Below are 6 crystals of space group P-3m1 that contain sulfur with their minimum direct gap and lattice parameter a. All values are calculated, with PBEsol in SIESTA.

\begin{tabular}{lrr}
\hline
crystal & minimum direct gap (eV) & a (Å) \\
\hline
Ba4HgSnS6 & 1.30 & 4.37 \\
Ba2MgS3 & 2.46 & 4.23 \\
HgPb2SeS2 & 0.68 & 4.15 \\
CdPb2SeS2 & 0.77 & 4.13 \\
MgPb2SeS2 & 0.85 & 4.07 \\
CaCu2S2 & 1.47 & 3.87 \\
\hline
\end{tabular}

No crystal here has a minimum direct gap above that of Ba2MgS3 (2.46 eV) or below that of HgPb2SeS2 (0.68 eV). Knowing the lattice parameter a of a crystal in this table tells little about its minimum direct gap. The 3 crystals that contain lead have a mean minimum direct gap of 0.77 eV, the others one of 1.74 eV.